Crystals of space group Pmmn: calculated minimum direct gap, lattice parameter a, electronic permittivity and bulk modulus

Below are 7 crystals of space group Pmmn with their minimum direct gap, lattice parameter a, electronic permittivity and bulk modulus, as calculated using VASP with PBE+D3(BJ).

```
crystal  minimum direct gap (eV)   a (Å)  electronic relative permittivity  bulk modulus (GPa)
AlHO2                        5.1  2.8952                              2.89                86.2
AlOF                         5.6  2.8626                              2.47                71.2
AlClO                        6.0  3.1494                              3.07                48.8
AlIO                         2.2  3.5030                              4.63                48.0
ZrNCl                        1.8  3.5290                              5.48                42.4
ZrBrN                        1.8  3.6034                              5.80                40.1
GaSBr                        1.5  3.5417                              6.37                27.5
```

At the top of the electronic permittivity range sits GaSBr with 6.37. At the bottom is AlOF with 2.47. Where lattice parameter a is larger, electronic permittivity is usually higher too.

One exception: ZrBrN has the larger lattice parameter a (3.6034 Å against 3.5417 Å for GaSBr), yet its electronic permittivity (5.80) is lower than that of GaSBr (6.37). For the 4 entries that contain oxygen, the mean electronic permittivity comes to 3.27. For the rest it is 5.88.